### Results for crystals that contain hafnium: density, effective hole mass and effective electron mass

For 7 crystals that contain hafnium, the density, effective hole mass and effective electron mass were calculated with LDA using the unnamed plane-wave code, and the results are collected in the table below.

```json
[
  {"crystal": "HfSiGe2O8 (Cmm2)", "density (g/cm³)": 6.962, "hole mass (mₑ)": 1.55, "electron mass (mₑ)": 0.372},
  {"crystal": "HfSiGe2O8 (C2/m)", "density (g/cm³)": 7.024, "hole mass (mₑ)": 1.62, "electron mass (mₑ)": 0.384},
  {"crystal": "MgHfAl2O6 (R32)", "density (g/cm³)": 6.446, "hole mass (mₑ)": 0.82, "electron mass (mₑ)": 0.501},
  {"crystal": "LaHfAlPbO6 (F-43m)", "density (g/cm³)": 9.044, "hole mass (mₑ)": 0.85, "electron mass (mₑ)": 0.669},
  {"crystal": "ZrHf2GeO8 (C2)", "density (g/cm³)": 8.548, "hole mass (mₑ)": 2.56, "electron mass (mₑ)": 0.751},
  {"crystal": "Zr3HfO8 (P4/mmm)", "density (g/cm³)": 7.616, "hole mass (mₑ)": 0.75, "electron mass (mₑ)": 0.765},
  {"crystal": "HfTi2Pb3O9 (Cm)", "density (g/cm³)": 9.154, "hole mass (mₑ)": 0.50, "electron mass (mₑ)": 0.799}
]
```

The effective electron mass and the density broadly move together: crystals with a larger effective electron mass mostly show a higher density. For Zr3HfO8 and LaHfAlPbO6 the pattern is reversed: Zr3HfO8 has the larger effective electron mass (0.765 mₑ vs 0.669 mₑ) but the lower density (7.616 g/cm³ vs 9.044 g/cm³).